The table lists the lattice parameter a and density of 13 crystals of space group I4/mmm that contain arsenic, calculated with SevenNet-l3i5 in SevenNet. Unlike the other columns, the mean atomic mass was derived from the formula.

| crystal | mean atomic mass (u) | a (Å) | density (g/cm³) |
|---|---|---|---|
| BaMgAs | 79 | 5.148 | 3.92 |
| KFe2As2 | 60 | 3.724 | 4.98 |
| Ba4As2O | 102 | 5.224 | 4.99 |
| BaYAs | 100 | 4.444 | 5.70 |
| CaCo2As2 | 62 | 4.007 | 6.14 |
| SrFe2As2 | 70 | 3.973 | 6.32 |
| BaNi2As2 | 81 | 4.145 | 6.60 |
| BaCo2As2 | 81 | 3.984 | 6.68 |
| CaPd2As2 | 81 | 4.347 | 6.86 |
| BaMo2As2 | 96 | 4.053 | 6.87 |
| SrPd2As2 | 90 | 4.436 | 7.30 |
| BaPd2As2 | 100 | 4.517 | 7.57 |
| LaPd2As2 | 100 | 4.347 | 8.34 |

Ba4As2O has the largest lattice parameter a of all entries, 5.224 Å, while KFe2As2 has the smallest lattice parameter a, 3.724 Å. In general, the mean atomic mass is higher where the lattice parameter a is larger. An exception is BaMgAs: its lattice parameter a is larger than that of BaMo2As2 (5.148 Å against 4.053 Å), yet its mean atomic mass is lower (79 u against 96 u). Along CaPd2As2 4.347 Å, SrPd2As2 4.436 Å, BaPd2As2 4.517 Å, where only one element changes, going down its group, the lattice parameter a increases monotonically. The lattice parameter a is almost equal for CaCo2As2 and BaMo2As2, at 4.007 Å and 4.053 Å. The mean atomic mass, in contrast, is 62 u for CaCo2As2 and 96 u for BaMo2As2.